Table of change in volume per atom and maximum atomic spin moment for point defects in crystals that contain chlorine

Here are change in volume per atom and maximum atomic spin moment for 9 point defects in crystals that contain chlorine. The calculations used PBE and were carried out in SIESTA.

```json
[
  {"crystal": "K6BrCl5", "crystal structure": "C2/m", "defect": "20% S", "change in volume (%)": 1.228, "max. spin moment of an atom (μB)": 0.88},
  {"crystal": "K5Br2Cl3", "crystal structure": "C2/m", "defect": "11.1% S", "change in volume (%)": 0.486, "max. spin moment of an atom (μB)": 0.91},
  {"crystal": "Li4FeCuCl8", "crystal structure": "C2/m", "defect": "Zn-doped, cell of 28 atoms", "change in volume (%)": 0.561, "max. spin moment of an atom (μB)": 3.69},
  {"crystal": "NaLiCl2O8", "crystal structure": "Amm2", "defect": "Se-doped, cell of 24 atoms", "change in volume (%)": 4.401, "max. spin moment of an atom (μB)": 0.20},
  {"crystal": "SrCl2", "crystal structure": "fluorite", "defect": "6.25% Se", "change in volume (%)": 1.342, "max. spin moment of an atom (μB)": 0.73},
  {"crystal": "Na3ClO", "crystal structure": "Pm-3m", "defect": "25% P", "change in volume (%)": 14.920, "max. spin moment of an atom (μB)": 0.71},
  {"crystal": "CdHClO", "crystal structure": "P6_3mc", "defect": "P-doped, cell of 32 atoms", "change in volume (%)": 5.515, "max. spin moment of an atom (μB)": 0.52},
  {"crystal": "Li6CoCl8", "crystal structure": "Fm-3m", "defect": "Mg-doped, cell of 30 atoms", "change in volume (%)": 0.372, "max. spin moment of an atom (μB)": 2.20},
  {"crystal": "Li3ClO", "crystal structure": "Pm-3m", "defect": "Se-doped, cell of 40 atoms", "change in volume (%)": 1.068, "max. spin moment of an atom (μB)": 0.34}
]
```

The change in volume per atom ranges from 0.372 % for Mg-doped Li6CoCl8 to 14.920 % for Na3ClO with 25% P. Crystals with a larger maximum atomic spin moment mostly have a smaller change in volume per atom.

SrCl2 with 6.25% Se and Se-doped Li3ClO are one exception to this. The maximum atomic spin moment of SrCl2 with 6.25% Se is larger (0.73 μB against 0.34 μB). Its change in volume per atom is larger (1.342 % against 1.068 %). Na3ClO with 25% P and Se-doped NaLiCl2O8 are a further exception. Na3ClO with 25% P has the larger maximum atomic spin moment, at 0.71 μB against 0.20 μB. Its change in volume per atom is still larger, at 14.920 % against 4.401 %. The mean change in volume per atom is 6.476 % for the 4 crystals that contain oxygen. For the remaining crystals it is 0.798 %.